## Band gap and electron affinity for a set of films with (110) faces

Using LDA as implemented in GPAW 26.7.0, the band gap and electron affinity of 9 films with (110) faces were calculated. The results are shown below.

\begin{tabular}{lrrrr}
\hline
crystal & crystal structure & film & band gap (eV) & electron affinity (eV) \\
\hline
Ge(110) & Ia-3 & 7.3 Å, H-capped & 0.6 & 4.00 \\
RbBr(110) & CsCl type & 5.6 Å & 3.7 & 1.80 \\
SrF2(110) & fluorite & 8.0 Å & 5.8 & 1.13 \\
CdTe(110) & zinc blende & 6.8 Å & 1.4 & 3.96 \\
PbTe(110) & rock salt & 13.5 Å & 0.6 & 4.29 \\
KNaH2(110) & P4/mmm & 12.8 Å & 2.4 & 1.49 \\
In5Sb3P2(110) & – & 11 Å, P at the surface & 0.3 & 4.61 \\
CdF2(110) & fluorite & 7.5 Å & 2.9 & 4.79 \\
InAs(110) & zinc blende & 6.4 Å & 0.3 & 4.81 \\
\hline
\end{tabular}

As a rule, though with some exceptions, the crystals with the larger band gaps have the smaller electron affinities. Not every pair follows the pattern. For CdF2(110) and Ge(110), the band gaps are 2.9 eV and 0.6 eV, so CdF2(110) has the larger band gap, yet the electron affinities are 4.79 eV and 4.00 eV, and the electron affinity of CdF2(110) is the larger one.